# Computed values of band gap and volume per atom for crystals of space group I4_1/amd

In the table I have put together the band gap and volume per atom of 8 crystals of space group I4_1/amd. I calculated every value myself in SIESTA 5.4.2 at the PBEsol level. I should mention that PBEsol usually gives band gaps that are smaller than the measured values.

| crystal | band gap (eV) | volume per atom (Å³) |
|---|---|---|
| HfO2 | 4.340 | 13.88 |
| TiO2 | 2.031 | 11.32 |
| Sc2O | 0.000 | 15.11 |
| Mg2NF | 1.946 | 11.14 |
| ZrO2 | 3.818 | 14.27 |
| Ge | 0.000 | 18.85 |
| CsReO4 | 4.205 | 20.67 |
| Sc2C | 0.000 | 16.83 |

I also looked at the series TiO2 2.031 eV, ZrO2 3.818 eV, HfO2 4.340 eV. Here a single element is replaced by the next one down its group, and each replacement raises the band gap. For these crystals, knowing the volume per atom does not tell me much about the band gap.